**Point defects in crystals that contain silicon, calculated substitution energy and distance to the site's neighbours**

The table below lists the substitution energy and distance to the site's neighbours of 10 point defects in crystals that contain silicon, calculated with MACE-MPA-0 in MACE.

```
crystal    crystal structure                      defect  substitution energy (eV)  mean distance to neighbours (Å)
Hf3SiO8                 Immm  Nb-doped, cell of 48 atoms                     −1.25                             2.03
Ti2TaVSi4               Pmm2  Nb-doped, cell of 32 atoms                     −0.19                             2.83
SiGeO4                  Cmmm  Al-doped, cell of 24 atoms                      0.23                             1.90
CuRh2Si              Heusler  Pd-doped, cell of 32 atoms                      0.28                             2.57
MoSiC2                  P3m1  Fe-doped, cell of 32 atoms                      0.99                             1.87
Fe5SiB2               I4/mcm  Ga-doped, cell of 32 atoms                      1.04                             2.43
SiGe2                   Imma  Bi-doped, cell of 30 atoms                      1.07                             2.68
Si5GeN8                  I-4  Ga-doped, cell of 28 atoms                      2.21                             1.93
SiC                   P6_3mc  Fe-doped, cell of 32 atoms                      2.76                             1.93
Si2N2O                Cmc2_1  Na-doped, cell of 30 atoms                      7.75                             2.34
```

The substitution energy did not follow the distance to the site's neighbours in any clear way here. Na-doped Si2N2O came out with the highest substitution energy, 7.75 eV, while Nb-doped Hf3SiO8 had the lowest substitution energy, −1.25 eV.

All defects were treated as neutral. Their energies refer to atoms exchanged with the pure elements.